Computed density, mean nearest-neighbour distance and formation energy, crystals of space group I4/mmm that contain gallium

This data set lists the density, mean nearest-neighbour distance and formation energy of 9 crystals of space group I4/mmm that contain gallium. All values were calculated with MACE-MPA-0 in MACE.

| crystal | density (g/cm³) | mean nearest-neighbour distance (Å) | formation energy (eV/atom) |
|---|---|---|---|
| Mn3Ga2Co6Si | 8.2 | 2.4491 | -0.32 |
| Mn3GaCo4 | 8.2 | 2.4778 | -0.14 |
| TiGa3 | 6.8 | 2.6705 | -0.37 |
| Y2Ga3N5 | 6.1 | 2.0099 | -0.60 |
| Ba3Ga2O6 | 6.1 | 2.1868 | -2.42 |
| Sc2Ga2As3N | 5.4 | 2.3591 | -0.62 |
| Sr3Ga2O6 | 5.3 | 2.0972 | -2.55 |
| YSc2GaN4 | 5.3 | 2.1902 | -1.31 |
| CaMn2Ga2 | 5.2 | 2.6470 | -0.17 |

The values of mean nearest-neighbour distance span from 2.0099 Å (Y2Ga3N5) up to 2.6705 Å (TiGa3). There is a broad tendency for a larger mean nearest-neighbour distance to go with a higher formation energy. TiGa3 and Mn3GaCo4 go against this tendency. The mean nearest-neighbour distance of TiGa3 is larger (2.6705 Å compared with 2.4778 Å), but its formation energy, at -0.37 eV/atom, is lower than the -0.14 eV/atom of Mn3GaCo4. Ba3Ga2O6 (2.1868 Å) and YSc2GaN4 (2.1902 Å) are almost matched in mean nearest-neighbour distance, yet their formation energy differs noticeably, at -2.42 eV/atom and -1.31 eV/atom respectively.